Tin vacancies: maximum shift of a host atom and outward shift of the neighbours

The table lists the maximum shift of a host atom and outward shift of the neighbours of 11 tin vacancies, calculated with GFN1-xTB in tblite.

```
crystal    crystal structure                                                defect  max. shift of a host atom (Å)  mean outward shift of neighbours (Å)
Si4Ge5Sn3               P3m1  Sn vacancy (next to 3 Ge and 1 Si), cell of 35 atoms                            2.3                                  -0.7
Sn                   diamond                          Sn vacancy, cell of 31 atoms                            0.9                                  -0.9
Ge3Sn                   P3m1            Sn vacancy (site 2 of 2), cell of 31 atoms                            0.7                                  -0.6
Si3Sn                   Pmma                          Sn vacancy, cell of 31 atoms                            0.7                                  -0.6
Si5Sn                  I-4m2                          Sn vacancy, cell of 29 atoms                            0.6                                  -0.5
Si7Sn                   Pmm2                          Sn vacancy, cell of 31 atoms                            0.6                                  -0.5
Si2Ge7Sn                 R3m                          Sn vacancy, cell of 39 atoms                            0.5                                  -0.4
Si2Ge3Sn                P3m1                          Sn vacancy, cell of 23 atoms                            0.5                                  -0.3
SiGe2Sn                P-4m2                          Sn vacancy, cell of 31 atoms                            0.4                                  -0.3
Ge2Sn                  P-3m1                          Sn vacancy, cell of 23 atoms                            0.3                                  -0.2
Ge7Sn                  I-42m                          Sn vacancy, cell of 31 atoms                            0.2                                  -0.2
```

A larger outward shift of the neighbours tends to accompany a smaller maximum shift of a host atom, though not in every case. The Sn vacancy in Si4Ge5Sn3 departs from this tendency: its outward shift of the neighbours is larger than that of the Sn vacancy in Sn (-0.7 Å against -0.9 Å), yet its maximum shift of a host atom is larger (2.3 Å against 0.9 Å). Averaged over the 7 crystals that contain germanium, the outward shift of the neighbours is -0.4 Å. Over the other crystals it is -0.6 Å.